For 11 crystals of four elements, densities of states near the Fermi level were calculated with PBEsol, using FLEUR MaX-R8.1. The results are tabulated below. Before this step, each structure was relaxed with LDA. Mean atomic mass is not a calculated result. It follows from the formula.

<table>
<tr><th>crystal</th><th>structure</th><th>mean atomic mass (u)</th><th>DOS within 0.2 eV of the Fermi level (states/eV per atom)</th></tr>
<tr><td>Ti3Co3Si2Ge</td><td>P-6</td><td>49.91</td><td>0.747</td></tr>
<tr><td>BaSrNb2O6</td><td>P4/mmm</td><td>50.68</td><td>0.240</td></tr>
<tr><td>FeCoRuSi</td><td>F-43m</td><td>60.98</td><td>0.538</td></tr>
<tr><td>Mg2SnPBr3</td><td>P4/mmm</td><td>62.57</td><td>0.145</td></tr>
<tr><td>Mg2PbPBr3</td><td>P4/mmm</td><td>75.21</td><td>0.125</td></tr>
<tr><td>SrWSeO2</td><td>P4/mmm</td><td>76.49</td><td>0.546</td></tr>
<tr><td>FeCoNi4Pt2</td><td>Pmmm</td><td>92.46</td><td>1.211</td></tr>
<tr><td>CoNi4Pt2Ru</td><td>Pmmm</td><td>98.12</td><td>1.466</td></tr>
<tr><td>TaCo3CuW</td><td>R3m</td><td>100.86</td><td>1.294</td></tr>
<tr><td>PdIr3Si3Ge</td><td>Pm</td><td>105.00</td><td>0.239</td></tr>
<tr><td>La2ZnAg4Pb</td><td>R-3m</td><td>122.73</td><td>0.409</td></tr>
</table>

- CoNi4Pt2Ru has the highest density of states near the Fermi level, 1.466 states/eV per atom. Mg2PbPBr3 has the lowest, 0.125 states/eV per atom.
- The table gives no clear connection between mean atomic mass and density of states near the Fermi level.
- Mean density of states near the Fermi level: 1.051 states/eV per atom for the 5 crystals that contain cobalt, 0.284 states/eV per atom for the rest.